# Data set: degree of spin polarisation near the Fermi level, net spin moment per atom, formation energy and density of states near the Fermi level of crystals that contain manganese

Each row holds one of 11 crystals that contain manganese, with its degree of spin polarisation near the Fermi level, net spin moment per atom, formation energy and density of states near the Fermi level as calculated by PBE+D3(BJ) in GPAW.

```
crystal    structure  degree of spin polarisation (%)  net moment per atom (μB)  formation energy (eV/atom)  DOS within 0.2 eV of the Fermi level (states/eV per atom)
NbMnS4         P-6m2                            30.24                       0.2                      −0.864                                                      0.698
TaMnS4         P-6m2                            30.73                       0.2                      −0.861                                                      0.674
VMnS4          P-6m2                            22.03                       0.3                      −0.799                                                      0.634
MnAg2SiO4      P-3m1                            59.86                       0.3                      −1.363                                                      0.196
MnPbF6        P4/mmm                            39.03                       0.5                      −2.125                                                      0.171
Mn4TeSe3        Amm2                            43.47                       0.7                      −0.236                                                      0.561
Mn4Te3Se        P4mm                            48.72                       0.8                      −0.103                                                      0.728
MnFeTeSe        Pmm2                            24.02                       0.9                      −0.182                                                      0.506
Mn2Sb2Te5      P-3m1                            13.25                       1.1                      −0.111                                                      0.298
MgMnPCl          R3m                            63.45                       1.1                      −0.711                                                      0.611
VMn2SbTe5       P3m1                            57.52                       1.3                      −0.121                                                      0.638
```

The net spin moment per atom and the formation energy tend to rise together: a larger net spin moment per atom usually comes with a higher formation energy. Compare MnPbF6 with TaMnS4: MnPbF6 has a larger net spin moment per atom (0.5 μB against 0.2 μB), and still its formation energy is lower (−2.125 eV/atom against −0.861 eV/atom). MgMnPCl also breaks the tendency: its net spin moment per atom of 1.1 μB is larger than the 0.8 μB of Mn4Te3Se, yet its formation energy of −0.711 eV/atom is lower than the −0.103 eV/atom of Mn4Te3Se. For the 5 crystals that contain tellurium, the formation energy averages −0.151 eV/atom, compared with −1.121 eV/atom for the rest. The formation energy ranges from −2.125 eV/atom for MnPbF6 to −0.103 eV/atom for Mn4Te3Se. The formation energy follows no steady trend as one element moves down its group: VMnS4 −0.799 eV/atom, NbMnS4 −0.864 eV/atom, TaMnS4 −0.861 eV/atom.